# Calculated formation energy, volume per atom and density of crystals of space group Pm-3m

Below are 8 crystals of space group Pm-3m with their formation energy, volume per atom and density. Each value was computed in MACE 0.3.16 at the MACE-MPA-0 level.

```
crystal	formation energy (eV/atom)	volume per atom (Å³)	density (g/cm³)
CaAl6	0.549	33.4	1.4
Ge3PbTe4	-0.129	29.5	6.6
Ta4C	-0.147	16.0	15.3
SnPb3O	-0.366	26.1	9.6
BaCd3Se4	-0.727	27.8	5.9
Sc3InN4	-1.386	11.8	5.4
Sc3GaO	-1.575	16.7	4.4
CaMg3O4	-2.766	11.0	3.4
```

In most cases, where the formation energy is higher, the volume per atom is larger. Not all pairs follow the trend. Ta4C has a higher formation energy than BaCd3Se4 (-0.147 eV/atom vs. -0.727 eV/atom). Its volume per atom is smaller, though: 16.0 Å³ vs. 27.8 Å³. Top of the range in formation energy: CaAl6, 0.549 eV/atom. Bottom: CaMg3O4, -2.766 eV/atom.